## Computed defect formation energy, density of states near the Fermi level and outward shift of the neighbours for point defects in crystals that contain antimony

We calculated the defect formation energy, density of states near the Fermi level and outward shift of the neighbours of 7 point defects in crystals that contain antimony with PBEsol as implemented in the unnamed code, and the table that follows reports the values obtained.

```
crystal      crystal structure                                                                   defect  defect formation energy (eV)  DOS within 0.4 eV of the Fermi level (states/eV per atom)  mean outward shift of neighbours (Å)
Ga2SbAs                    R3m                               Sb vacancy (site 1 of 2), cell of 31 atoms                           2.3                                                        0.1                                −0.318
Ga4In2Sb3P3               Pmm2                               Sb vacancy (site 2 of 2), cell of 23 atoms                           1.7                                                        0.2                                −0.351
AlGaSbP                    R3m  Ga vacancy, −2.25% biaxial strain in the (0001) plane, cell of 27 atoms                           2.1                                                        0.2                                −0.258
CoSbS                   Pmn2_1                                       S-on-Sb antisite, cell of 24 atoms                           0.2                                                        0.3                                −0.138
CuAuSb                    Pmm2                       Au-on-Cu antisite (12-fold site), cell of 24 atoms                          −0.1                                                        0.3                                 0.075
Cu3SbTe4                 I-42m                               Cu vacancy (site 1 of 2), cell of 39 atoms                           0.3                                                        0.4                                −0.128
LaPd2Sb2                P4/nmm                               Sb vacancy (4-fold site), cell of 29 atoms                           1.4                                                        0.5                                −0.052
```

The calculated defect formation energy reaches its largest value for the Sb vacancy in Ga2SbAs, namely 2.3 eV, and its smallest for the Au-on-Cu antisite in CuAuSb, namely −0.1 eV. The outward shift of the neighbours and the defect formation energy broadly move in opposite directions, so that crystals whose outward shift of the neighbours is larger usually have a lower defect formation energy.

One pair that departs from this trend is the Sb vacancy in LaPd2Sb2 and the S-on-Sb antisite in CoSbS. Although the outward shift of the neighbours of the Sb vacancy in LaPd2Sb2 is larger (−0.052 Å compared with −0.138 Å), its defect formation energy of 1.4 eV is higher than the 0.2 eV found for the S-on-Sb antisite in CoSbS. If only the 3 crystals that contain gallium are considered, the average defect formation energy is 2.0 eV, whereas the other crystals give an average of 0.4 eV.

Each defect is taken as neutral, and its energy is counted for atoms exchanged with the pure elements.